Static permittivity, minimum direct gap, refractive index and shear modulus across crystals of two elements

Here we have 6 crystals of two elements, and the table gives their static permittivity, minimum direct gap, refractive index and shear modulus as we calculate them with r2SCAN in the unnamed code.

```
crystal          static relative permittivity  minimum direct gap (eV)  long-wavelength refractive index  shear modulus (GPa)
SiO2 (C222_1)                            3.85                     6.33                               1.5                   28
Ge3N4 (P6_3/m)                           9.32                     2.67                               2.2                   88
Lu2O3 (P-3m1)                           19.65                     4.52                               2.1                   49
HfO2 (Pca2_1)                           21.64                     5.16                               2.2                  119
HgF2 (fluorite)                         10.66                     1.50                               1.8                   19
ScN (P6_3/mmc)                          25.92                     1.55                               2.6                   75
```

When the refractive index goes up, the shear modulus mostly goes up with it. One exception shows up with ScN and HfO2: ScN has the higher refractive index (2.6 against 2.2), and still its shear modulus is lower, 75 GPa against 119 GPa. HfO2 has the highest shear modulus in the table, 119 GPa, and HgF2 has the lowest, 19 GPa.